## Calculated mean nearest-neighbour distance and density for crystals that contain aluminium

Table of mean nearest-neighbour distance and density, calculated with MACE-MPA-0 in MACE 0.3.16, covering 9 crystals that contain aluminium. Mean atomic mass comes straight from the formula, not from the calculations.

| crystal | structure | mean nearest-neighbour distance (Å) | mean atomic mass (u) | density (g/cm³) |
|---|---|---|---|---|
| Ti2AlMo | Heusler | 2.7234 | 54.7 | 5.838 |
| TbYAl4 | P6/mmm | 2.7975 | 59.3 | 4.720 |
| Sc2AlGaIn2N6 | Cm | 2.0274 | 41.7 | 5.014 |
| GdAl2 | cubic Laves | 2.9581 | 70.4 | 5.666 |
| Sc3AlN4 | P-6m2 | 2.1006 | 27.2 | 3.583 |
| Mn3AlIr4 | Im-3m | 2.6317 | 120.1 | 14.212 |
| Hf4AlGaPt2 | Pmmm | 2.9099 | 150.1 | 13.630 |
| AlInAsP | P3m1 | 2.4986 | 61.9 | 4.154 |
| LuAl2BiO6 | Fm-3m | 2.0252 | 53.4 | 8.470 |

Most crystals with a higher mean atomic mass have a larger mean nearest-neighbour distance too, but the trend is not strict. The trend fails for Mn3AlIr4 and TbYAl4. Although the mean atomic mass of Mn3AlIr4 is higher (120.1 u, against 59.3 u), its mean nearest-neighbour distance is smaller, at 2.6317 Å against 2.7975 Å. The same happens with AlInAsP against Ti2AlMo. AlInAsP shows the higher mean atomic mass, 61.9 u to 54.7 u, while its mean nearest-neighbour distance of 2.4986 Å is smaller than the 2.7234 Å of Ti2AlMo. GdAl2 has the largest mean nearest-neighbour distance, at 2.9581 Å. LuAl2BiO6 has the smallest, at 2.0252 Å.